### Computed values of volume per atom, density and formation energy in crystals of two elements

The workflow computed volume per atom, density and formation energy for 13 crystals of two elements. It used LDA as the method and CP2K 2026.2 as the program. The results are collected in the following table.

```
crystal     structure  volume per atom (Å³)  density (g/cm³)  formation energy (eV/atom)
Si2Sn    antifluorite                 21.99            4.402                       0.783
Ge2C             P3m1                 14.28            6.097                       0.487
Si2Sn           P-3m1                 23.32            4.151                       0.178
GeTe         wurtzite                 32.16            5.170                       0.129
Al4Ag           P-6m2                 15.86            4.519                      -0.004
CdP2           I4_122                 21.33            4.524                      -0.086
NiSb2            Pnnm                 20.33            8.230                      -0.147
ZrB12           Fm-3m                  7.48            3.772                      -0.233
Al4Ni3           C2/m                 13.48            4.997                      -0.427
CoB              Pnma                  7.34            7.894                      -0.471
BiF3            Fm-3m                 11.34            9.734                      -2.332
ZrO2        CdI2 type                 13.46            5.066                      -3.515
ZrO2         I4_1/amd                 13.89            4.912                      -3.747
```

In this table, a higher formation energy tends to go with a larger volume per atom. The tendency has exceptions. ZrB12 and ZrO2 (I4_1/amd) are an example of an exception. Although the formation energy of ZrB12 is higher, at -0.233 eV/atom against -3.747 eV/atom, its volume per atom is smaller, at 7.48 Å³ against 13.89 Å³. Of the crystals in the table, 3 contain zirconium. Their mean volume per atom is 11.61 Å³. For the rest the mean is 18.14 Å³. The volume per atom is largest for GeTe (32.16 Å³) and smallest for CoB (7.34 Å³).